I run PBEsol calculations in Quantum ESPRESSO for 16 crystals of space group P4/mmm that contain selenium, and the table shows the resulting mean nearest-neighbour distance and formation energy. These calculations do not show whether all of these crystals can be made, and some of them exist only on paper.

| crystal | mean nearest-neighbour distance (Å) | formation energy (eV/atom) |
|---|---|---|
| In2TeSe | 3.14 | -0.15 |
| Pb2SeS | 3.00 | -0.54 |
| Hg3PbTe3Se | 2.97 | -0.11 |
| CdHg3Te3Se | 2.96 | -0.11 |
| MgHg3Te3Se | 2.94 | -0.25 |
| GeSnSe2 | 2.88 | -0.30 |
| Zn3CdTe3Se | 2.81 | -0.19 |
| Cd2SeS | 2.76 | -0.49 |
| K2ZrWSe6 | 2.72 | -0.70 |
| Sr2ZrTiSe6 | 2.70 | -1.36 |
| SrCaW2Se6 | 2.65 | -0.53 |
| LiInSe | 2.64 | -0.48 |
| CaLi4Se2I2 | 2.64 | -1.36 |
| LiAuSe | 2.49 | -0.32 |
| SnPbSeO2 | 2.35 | -0.83 |
| VCdSeO2 | 2.17 | -1.35 |

The formation energy and the mean nearest-neighbour distance mostly go together. A higher formation energy usually comes with a larger mean nearest-neighbour distance. Against this tendency, Zn3CdTe3Se has a higher formation energy than Pb2SeS (-0.19 eV/atom against -0.54 eV/atom) and yet a smaller mean nearest-neighbour distance (2.81 Å against 3.00 Å).

I find the same kind of exception when I compare LiAuSe with K2ZrWSe6. With -0.32 eV/atom against -0.70 eV/atom, LiAuSe has the higher formation energy, and still its mean nearest-neighbour distance is smaller: 2.49 Å, where K2ZrWSe6 gives 2.72 Å. Of all the crystals here, In2TeSe comes out with the largest mean nearest-neighbour distance (3.14 Å), while VCdSeO2 has the smallest (2.17 Å).